Calculated surface energy and mean nearest-neighbour distance of films with (010) faces

The table covers 17 films with (010) faces. Each row gives the surface energy and mean nearest-neighbour distance as calculated with PET-OMAD-S in UPET 0.3.1.

```
crystal          crystal structure    film  surface energy (J/m²)  mean nearest-neighbour distance (Å)
Ta2WMo2(010)                  Fmmm   9.1 Å                  2.900                                2.700
Cu2AgSn(010)                P2_1/m   4.3 Å                  0.900                                2.602
WMoSi2Ge2(010)                Amm2   7.0 Å                  1.947                                2.570
W2Si3Ge(010)                  Amm2   6.9 Å                  2.115                                2.553
GaInAs2(010)                    Cm   8.3 Å                  0.552                                2.492
AlGa3InAs5(010)                 Cm   8.3 Å                  0.623                                2.460
Ru2SbP(010)                 Pmn2_1  19.4 Å                  1.352                                2.433
Al6SbAs3P2(010)                 Cm   6.0 Å                  0.915                                2.402
ZnCd3Se2S2(010)                 Cm   4.1 Å                  0.307                                2.386
Al3GaAs3P(010)                  Cm   4.0 Å                  0.684                                2.360
Zn2CdSe2S(010)                  Cm   4.1 Å                  0.323                                2.331
CuAgS(010)                    Pnma   7.9 Å                  0.327                                2.266
Zr4HfN5(010)                  Immm   9.1 Å                  1.419                                2.197
Zr2HfTiN2(010)                Amm2  11.4 Å                  2.118                                2.150
Nb2CN(010)                    Pmmn   8.8 Å                  1.328                                2.131
HfTi3N4(010)                  C2/m   7.6 Å                  2.944                                2.026
Si2C(010)                     C2/m   6.5 Å                  1.538                                1.739
```

The surface energy ranges from 0.307 J/m² for ZnCd3Se2S2(010) up to 2.944 J/m² for HfTi3N4(010). The surface energy does not follow the mean nearest-neighbour distance in any clear way across these crystals. For the 3 crystals that contain tungsten, the mean surface energy comes to 2.321 J/m², compared with 1.095 J/m² for all other entries.